To get a feel for how such data can be read, we start from a table of 13 sheets that contain tellurium. Their electron affinity, effective electron mass and effective hole mass were calculated with PBE+D3(BJ) in VASP.

| crystal | form | electron affinity (eV) | electron mass (mₑ) | hole mass (mₑ) |
|---|---|---|---|---|
| CuTe2Cl | single layer | 4.1 | 1.6 | 0.787 |
| GaTe | 4 layers | 4.2 | 0.3 | 1.031 |
| Hf3TeSe5 | single layer | 4.9 | 0.3 | 0.163 |
| Sb4Te3S3 | single layer | 4.5 | 0.1 | 0.356 |
| MnBi2Te4 | single layer | 4.1 | 0.7 | 0.421 |
| GaInTe2 | single layer | 3.9 | 0.3 | 3.304 |
| Bi2TeSe2 | single layer | 4.7 | 0.1 | 0.388 |
| Bi3SbTe3Se3 | single layer | 4.7 | 0.1 | 0.466 |
| CrSiTe3 | 2 layers | 4.5 | 0.6 | 0.285 |
| In4Te2SeS | 2 layers | 4.4 | 0.2 | 1.650 |
| Bi2Te2Se | 2 layers | 4.6 | 0.1 | 0.256 |
| Bi2Sb2Te5Se | 2 layers | 4.5 | 0.1 | 0.258 |
| Sb2TeSe2 | 2 layers | 4.7 | 0.1 | 0.294 |

If we sort the table by electron affinity, Hf3TeSe5 comes out on top with 4.9 eV, and GaInTe2 sits at the bottom with 3.9 eV. As a rule of thumb for this table, a larger electron affinity mostly comes with a smaller effective hole mass, even if not every pair of crystals follows it. An exception can be found in Bi2TeSe2 and Bi2Sb2Te5Se. With 4.7 eV, Bi2TeSe2 has a larger electron affinity than Bi2Sb2Te5Se with 4.5 eV, yet its effective hole mass (0.388 mₑ) is larger than the effective hole mass of Bi2Sb2Te5Se (0.258 mₑ).